# Maximum gap near the Fermi level, substitution energy, maximum atomic spin moment and change in volume per atom for a set of arsenic-doped crystals

Calculations with r2SCAN+D3(BJ) in the unnamed plane-wave code provided the maximum gap near the Fermi level, substitution energy, maximum atomic spin moment and change in volume per atom of the 8 arsenic-doped crystals in the table.

```
crystal	crystal structure	defect	max. gap near the Fermi level (eV)	substitution energy (eV)	max. spin moment of an atom (μB)	change in volume (%)
Li2O	antifluorite	As-doped, cell of 48 atoms	3.49	8.358	0.347	7.342
CsAgC2	P4_2/mmc	As-doped, cell of 32 atoms	1.72	1.568	0.318	-0.218
KNaSe	half-Heusler	As-doped, cell of 24 atoms	1.57	3.232	0.552	1.099
ZnAg2SiS4	Pc	As-doped, cell of 32 atoms	1.49	2.153	0.270	0.770
In2Si2O7	Fd-3m	As-doped, cell of 44 atoms	1.06	9.685	0.215	5.027
Pt2Sn3S10	C2/m	As-doped, cell of 45 atoms	0.88	2.254	0.328	-0.608
HfNb3O6	R-3	As-doped, cell of 40 atoms	0.72	6.951	0.208	2.128
In2S3	R-3c	As-doped, cell of 30 atoms	0.20	2.440	0.424	1.197
```

In this set of crystals, the maximum gap near the Fermi level does not follow the maximum atomic spin moment in any clear way. Averaged over the 3 crystals that contain oxygen, the maximum atomic spin moment is 0.257 μB, while the other crystals give a mean of 0.378 μB. The maximum atomic spin moment ranges from 0.208 μB for As-doped HfNb3O6 to 0.552 μB for As-doped KNaSe. Energies are reported for neutral defects, with atoms added or removed relative to the pure elements.